# Computed minimum direct gap, formation energy and mean nearest-neighbour distance of crystals that contain oxygen

Calculations with HSE06 in VASP gave the minimum direct gap, formation energy and mean nearest-neighbour distance for 9 crystals that contain oxygen, which are tabulated below. Values of the mean atomic mass were taken from the formula of each crystal rather than from the calculations.

```
crystal	structure	minimum direct gap (eV)	formation energy (eV/atom)	mean atomic mass (u)	mean nearest-neighbour distance (Å)
BiVO4	I4_1/amd	3.862	-2.0190	53.99	1.82
LaScAu2O4	C2/m	3.381	-2.2820	80.23	2.07
AlAgO2	P6_3/mmc	4.207	-2.0659	41.71	1.97
Ca8Bi3AsO2	Amm2	1.924	-1.6758	75.32	2.67
Li3VO4	I-42m	5.902	-2.4687	16.97	1.81
CaSnO3	I4/mcm	4.058	-2.2776	41.36	2.12
TiGeO4	I-4m2	4.328	-2.4549	30.75	1.89
CaPb2O5	C2/c	1.682	-1.3196	66.81	2.09
Ba3PbO4	Amm2	3.281	-2.2544	85.40	2.51
```

A higher mean atomic mass was, as a rule, accompanied by a smaller minimum direct gap. The tendency did not hold for LaScAu2O4 compared with CaPb2O5: with a higher mean atomic mass (80.23 u against 66.81 u), LaScAu2O4 had a larger minimum direct gap, 3.381 eV against 1.682 eV. Among these crystals, the minimum direct gap was largest for Li3VO4, with 5.902 eV, and smallest for CaPb2O5, with 1.682 eV. A mean minimum direct gap of 2.555 eV was found for the 3 crystals that contain calcium, and one of 4.160 eV for the rest.